Table of volume per atom, minimum direct gap and formation energy for crystals of three elements

Volume per atom, minimum direct gap and formation energy of 19 crystals of three elements, from r2SCAN+D3(BJ) calculations in VASP 6.6.1.

```
crystal	volume per atom (Å³)	minimum direct gap (eV)	formation energy (eV/atom)
NbInF8 (Amm2)	12.2	4.91	-3.0803
Mg2SO4 (P2/c)	14.9	1.42	-1.7049
AuSbF4 (Cmmm)	17.8	0.89	-1.5559
NbPS4 (Cm)	18.5	0.85	-0.6347
Sb2AsO2 (C2/m)	20.0	0.44	-0.8316
ZnGa2S4 (I-42m)	20.3	2.56	-0.9411
HfTiS4 (P2/m)	20.6	0.72	-1.7194
Al5InP6 (C222)	21.0	1.96	-0.6606
HfSnS4 (P2/m)	22.8	1.15	-1.1787
Al3SbAs2 (P3m1)	24.6	0.83	-0.4249
GaCuBr4 (P2/m)	24.7	0.62	-0.8300
Zr4Se7S (Pm)	25.2	0.68	-1.6139
Ga4TeSe3 (P3m1)	26.0	1.01	-0.5896
AsSI (Pnma)	27.4	1.85	-0.3256
CdSnS2 (R3m)	27.5	1.02	-0.4461
AlGeTe3 (P-31m)	29.7	1.50	-0.2900
HgPbSe2 (R3m)	32.7	0.87	-0.2469
In2TeSe (P-6m2)	32.8	0.40	-0.5371
GaIn3Te4 (P3m1)	34.5	0.57	-0.4256
```

Mostly, a crystal with a higher formation energy also has a larger volume per atom. For NbPS4 the formation energy is higher than for Zr4Se7S (-0.6347 eV/atom, -1.6139 eV/atom), but the volume per atom is smaller (18.5 Å³, 25.2 Å³). Of all entries, HgPbSe2 has the highest formation energy and NbInF8 the lowest formation energy, with -0.2469 eV/atom and -3.0803 eV/atom. Similar formation energy, different volume per atom: Al3SbAs2 has -0.4249 eV/atom and 24.6 Å³, GaIn3Te4 has -0.4256 eV/atom and 34.5 Å³.